### Distance to the site's neighbours and change in volume per atom for a set of point defects in crystals that contain copper

Values: distance to the site's neighbours and change in volume per atom of 11 point defects in crystals that contain copper, obtained from PET-OMAD-S calculations run in UPET.

```
crystal      crystal structure                      defect  mean distance to neighbours (Å)  change in volume (%)
Li2CuP                P6_3/mmc  Cd-doped, cell of 32 atoms                           2.7155                 1.929
GaCuTe2                  I-42d                      25% Ge                           2.7381                 1.540
Al8NiCuMo2              P4/mmm  Sn-doped, cell of 24 atoms                           2.8780                 1.487
Cu3N                 ReO3 type   O-doped, cell of 32 atoms                           1.9248                 0.689
GaInCuAgTe4                I-4                    12.5% Hg                           2.7846                 0.476
Cu2HgGeS4               Pmn2_1  Ga-doped, cell of 32 atoms                           2.2809                -0.010
Cu                         fcc                    1.85% Be                           2.4830                -0.457
Cu2HgSnS4                I-42m  Ag-doped, cell of 32 atoms                           2.4862                -0.891
NiCuAgSn                 F-43m  Al-doped, cell of 32 atoms                           2.5705                -1.307
Cu2Pt                     Immm                      20% Ni                           2.5591                -2.355
Li6AlCu                  P-6m2                    16.7% Ag                           2.7816                -5.295
```

Sorting by distance to the site's neighbours gives no clear order in change in volume per atom. The change in volume per atom ranges from -5.295 % for Li6AlCu with 16.7% Ag to 1.929 % for Cd-doped Li2CuP.